The table lists the work function and density of states near the Fermi level of 14 films with (110) faces. The values were calculated with WC in GPAW 26.7.0. The crystal structures had been relaxed with PBEsol before these calculations.

| crystal | crystal structure | film | work function (eV) | DOS within 0.2 eV of the Fermi level (states/eV per atom) |
|---|---|---|---|---|
| K2AuHg3(110) | – | 9 Å, Au at the surface | 3.047 | 0.34 |
| LaLuSe2(110) | – | 8 Å, Lu at the surface | 3.366 | 0.65 |
| ZrCdAu(110) | – | 10 Å, Cd at the surface | 4.228 | 0.85 |
| FeCoSi4(110) | – | 8 Å, Co at the surface | 4.910 | 0.77 |
| CoSi2(110) | – | 10 Å, Co at the surface | 4.681 | 0.49 |
| ZrAgAu(110) | – | 10 Å, Ag at the surface | 4.434 | 0.75 |
| FeSi2(110) | – | 8 Å, Fe at the surface | 4.830 | 0.71 |
| Si(110) | I4_1/amd | 21.9 Å | 4.791 | 0.39 |
| Al4Co3(110) | C2/m | 10.9 Å | 4.365 | 0.98 |
| Zn2AgAu(110) | Heusler | 4.4 Å | 4.531 | 0.51 |
| Co3W2Si10(110) | – | 10 Å, W at the surface | 4.925 | 0.49 |
| MnZn(110) | CsCl type | 10.4 Å | 4.740 | 0.79 |
| ScAl(110) | CsCl type | 11.8 Å | 3.809 | 0.59 |
| CdSnSe2(110) | P4/mmm | 11.6 Å | 4.289 | 0.19 |

The density of states near the Fermi level ranges from 0.19 states/eV per atom for CdSnSe2(110) to 0.98 states/eV per atom for Al4Co3(110). The density of states near the Fermi level does not follow the work function in any clear way here. FeSi2(110) and Si(110) show how the density of states near the Fermi level can differ at a similar work function. The work function is 4.830 eV and 4.791 eV. The density of states near the Fermi level is 0.71 states/eV per atom and 0.39 states/eV per atom.